## Computed maximum shift of a host atom, defect formation energy and outward shift of the neighbours for point defects in crystals that contain potassium

This entry collects 7 point defects in crystals that contain potassium. For each one I list the maximum shift of a host atom, defect formation energy and outward shift of the neighbours, calculated in UPET at the PET-OMat-S level.

```
crystal    crystal structure                                                               defect  max. shift of a host atom (Å)  defect formation energy (eV)  mean outward shift of neighbours (Å)
KLaC4                     C2                                         La vacancy, cell of 23 atoms                          1.288                         5.045                                   0.0
KNaSb2O6                  R3                           Sb vacancy (site 1 of 2), cell of 29 atoms                          0.801                        12.249                                   0.2
K6Si2O7               P2_1/c                            K vacancy (site 1 of 3), cell of 29 atoms                          0.442                         2.688                                   0.1
KNaLi2Se2               P4mm                           Se vacancy (site 2 of 2), cell of 23 atoms                          0.157                         4.189                                   0.0
KZnP                P6_3/mmc  K vacancy, −1% biaxial strain in the (0001) plane, cell of 23 atoms                          0.079                         1.479                                   0.0
KLi2PS4                I-42m                                    S-on-P antisite, cell of 32 atoms                          0.066                         3.535                                   0.1
KNi2Se2               I4/mmm                                         Ni vacancy, cell of 24 atoms                          0.063                         0.176                                   0.0
```

- The defect formation energy and the maximum shift of a host atom tend to rise together in this table, although a few rows break the pattern.
- I note the Sb vacancy in KNaSb2O6 as an exception. Against the La vacancy in KLaC4, it has the higher defect formation energy (12.249 eV against 5.045 eV), while its maximum shift of a host atom is smaller (0.801 Å against 1.288 Å).
- Of all rows, the La vacancy in KLaC4 shows the largest maximum shift of a host atom, at 1.288 Å. The smallest maximum shift of a host atom belongs to the Ni vacancy in KNi2Se2, at 0.063 Å.

The defects here are neutral. Their energies refer to exchanging atoms with the pure elements.